# Calculated elastic constant C44 and formation energy for crystals that contain tantalum

Here are elastic constant C44 and formation energy for 13 crystals that contain tantalum. None of these are measured. They were calculated with PET-OMAD-S in UPET 0.3.1. Not all of these crystals need to exist in practice. Calculations like these do not settle that, and some are only on paper.

```
crystal            C44 (GPa)  formation energy (eV/atom)
TaSi2 (I4/mmm)           144                     -0.4897
TaNbC2 (P-6)             124                     -0.1627
Ta6SnPb (Pm-3)            33                      0.0779
TaGe2Sn (P3m1)             4                      0.6002
TaSi2C3 (I-4m2)           66                      0.0243
TiTaRuW (F-43m)           75                     -0.1086
Ta2Nb3P5 (R-3m)          111                     -0.6256
Ta4NbC5 (I4/mmm)         107                     -0.6788
TaVMoP3 (P-6)            191                     -0.9134
TaV5N6 (P-62m)           181                     -1.2889
TiTaAl5W (P4/mmm)         87                     -0.2067
TiTaNb2C4 (I-4m2)        119                     -0.7588
TiTaN2 (P-6m2)           141                     -1.5355
```

TaVMoP3 has the highest elastic constant C44, at 191 GPa. TaGe2Sn has the lowest, at 4 GPa. Crystals with a higher formation energy mostly have a lower elastic constant C44. Compare TaSi2 with TiTaNb2C4. TaSi2 has the higher formation energy: -0.4897 eV/atom against -0.7588 eV/atom. Its elastic constant C44 is higher, though: 144 GPa against 119 GPa. TaNbC2 and Ta4NbC5 are another exception. The formation energy of TaNbC2 is higher, -0.1627 eV/atom against -0.6788 eV/atom. Yet its elastic constant C44 is higher: 124 GPa against 107 GPa.